**Crystals of space group I4_1md: band gaps**

For 6 crystals of space group I4_1md, the band gaps were calculated with DD-r2SCANH in VASP, and the results are collected below. The calculations use crystal structures that had already been relaxed with another method, r2SCAN. The mean atomic mass needs no calculation of the crystal, since it follows from the formula alone.

```
crystal  band gap (eV)  mean atomic mass (u)
In2Se3             2.9                    93
Ga2Se3             3.3                    75
In2S3              3.7                    65
Al2Se3             4.3                    58
Ga2S3              4.5                    47
Al2S3              5.3                    30
```

Here the band gap and the mean atomic mass rank the crystals in exactly opposite order. The band gap falls step by step along Al2S3 5.3 eV, Ga2S3 4.5 eV, In2S3 3.7 eV, where one element is replaced by the next one down its group.